### Change in volume per atom and distance to the site's neighbours across a set of point defects in crystals that contain silicon

Each row of the table is one of 9 point defects in crystals that contain silicon, and the columns give the change in volume per atom and distance to the site's neighbours. These values were obtained by calculation with PBE in GPAW.

| crystal | crystal structure | defect | change in volume (%) | mean distance to neighbours (Å) |
|---|---|---|---|---|
| SiC | wurtzite | N-doped, +1.5% biaxial strain in the (0001) plane, cell of 36 atoms | −0.500 | 1.94 |
| Si5Ge | P2/m | As-doped, cell of 24 atoms | −0.320 | 2.46 |
| NiRuSi2 | Pmn2_1 | 6.25% Al | 0.452 | 2.52 |
| SiC7 | P-43m | B-doped, cell of 32 atoms | 0.777 | 1.71 |
| FeSi | P2_13 | As-doped, cell of 32 atoms | 0.923 | 2.60 |
| Si3Ge3Sn2 | Cm | Bi-doped, cell of 32 atoms | 1.348 | 2.75 |
| SiGe | wurtzite | Sb-doped, cell of 36 atoms | 1.384 | 2.60 |
| Co4Si3Ge | R3 | Pt-doped, cell of 32 atoms | 1.988 | 2.65 |
| Si6SnC | P-42m | 8.33% In | 3.614 | 2.56 |

For change in volume per atom, the table runs from −0.500 % for N-doped SiC up to 3.614 % for Si6SnC with 8.33% In. As a rough rule, crystals with a larger distance to the site's neighbours also tend to have a larger change in volume per atom. Bi-doped Si3Ge3Sn2 and Si6SnC with 8.33% In run against this tendency. Bi-doped Si3Ge3Sn2 has the larger distance to the site's neighbours of the two (2.75 Å and 2.56 Å), while its change in volume per atom is smaller (1.348 % and 3.614 %).